The table lists net spin moments per atom for 9 crystals that contain oxygen, calculated with PBE in Quantum ESPRESSO 7.5. The mean atomic mass is not a result of the calculations, but follows directly from the chemical formula.

| crystal | mean atomic mass (u) | net moment per atom (μB) |
|---|---|---|
| NiAs2O6 (P-31m) | 33.8 | 0.22 |
| LiMnO2 (Pmmn) | 23.5 | 0.00 |
| Ta2Mn2O7 (Fd-3m) | 53.1 | 0.91 |
| Mn3Fe3O8 (R-3m) | 32.9 | 1.84 |
| MnCuO2 (P-1) | 37.6 | 0.00 |
| MnCrO3 (R3) | 31.0 | 0.20 |
| CoCuO2 (P4/mmm) | 38.6 | 0.00 |
| InFeBi2O6 (R3) | 68.5 | 0.50 |
| CdCuSn2O4 (Amm2) | 59.7 | 0.12 |

The 3 crystals that contain copper have a mean net spin moment per atom of 0.04 μB, compared with 0.61 μB for the others. Knowing the mean atomic mass of a crystal in this set says little about its net spin moment per atom.